## Point defects in crystals that contain aluminium: defect formation energy, maximum gap near the Fermi level and maximum atomic spin moment

The following table gives calculated defect formation energy, maximum gap near the Fermi level and maximum atomic spin moment for 9 point defects in crystals that contain aluminium. The calculations used PBEsol and were carried out with Quantum ESPRESSO 7.5.

```json
[
  {"crystal": "GaAlN2", "crystal structure": "P3m1", "defect": "Ga interstitial, cell of 37 atoms", "defect formation energy (eV)": 9.0, "max. gap near the Fermi level (eV)": 1.24, "max. spin moment of an atom (μB)": 0.052},
  {"crystal": "Sc2Al3GaN6", "crystal structure": "Cm", "defect": "N vacancy (next to 1 Al, 1 Ga and 2 Sc), cell of 35 atoms", "defect formation energy (eV)": 3.7, "max. gap near the Fermi level (eV)": 1.35, "max. spin moment of an atom (μB)": 0.074},
  {"crystal": "AlGa2P2N", "crystal structure": "Imm2", "defect": "P interstitial, cell of 31 atoms", "defect formation energy (eV)": 0.7, "max. gap near the Fermi level (eV)": 0.30, "max. spin moment of an atom (μB)": 0.111},
  {"crystal": "Al3Ga2InP6", "crystal structure": "Cm", "defect": "Al vacancy (site 3 of 3), cell of 35 atoms", "defect formation energy (eV)": 3.7, "max. gap near the Fermi level (eV)": 0.45, "max. spin moment of an atom (μB)": 0.119},
  {"crystal": "AlGaCu2O4", "crystal structure": "P-3m1", "defect": "Ga vacancy, cell of 31 atoms", "defect formation energy (eV)": 6.7, "max. gap near the Fermi level (eV)": 1.51, "max. spin moment of an atom (μB)": 0.224},
  {"crystal": "GaAl3N4", "crystal structure": "Pmn2_1", "defect": "Al vacancy (site 2 of 3), cell of 31 atoms", "defect formation energy (eV)": 8.8, "max. gap near the Fermi level (eV)": 2.51, "max. spin moment of an atom (μB)": 0.290},
  {"crystal": "Al3GaO6", "crystal structure": "R3", "defect": "Al vacancy (site 2 of 3), cell of 39 atoms", "defect formation energy (eV)": 12.3, "max. gap near the Fermi level (eV)": 4.53, "max. spin moment of an atom (μB)": 0.339},
  {"crystal": "MgAlInO4", "crystal structure": "Imma", "defect": "Al vacancy, cell of 27 atoms", "defect formation energy (eV)": 11.3, "max. gap near the Fermi level (eV)": 2.07, "max. spin moment of an atom (μB)": 0.431},
  {"crystal": "Al2CuO4", "crystal structure": "Imma", "defect": "Cu-on-Al antisite (6-fold site), cell of 28 atoms", "defect formation energy (eV)": 6.8, "max. gap near the Fermi level (eV)": 1.79, "max. spin moment of an atom (μB)": 0.777}
]
```

The defect formation energy ranges from 0.7 eV for the P interstitial in AlGa2P2N to 12.3 eV for the Al vacancy in Al3GaO6. As a tendency, the maximum gap near the Fermi level is larger for crystals whose defect formation energy is higher. One case that departs from this is the Ga interstitial in GaAlN2, whose defect formation energy of 9.0 eV exceeds the 6.7 eV of the Ga vacancy in AlGaCu2O4, while its maximum gap near the Fermi level of 1.24 eV is smaller than the 1.51 eV of the Ga vacancy in AlGaCu2O4. All defects in this set are neutral. Their energies refer to exchange of atoms with the pure elements.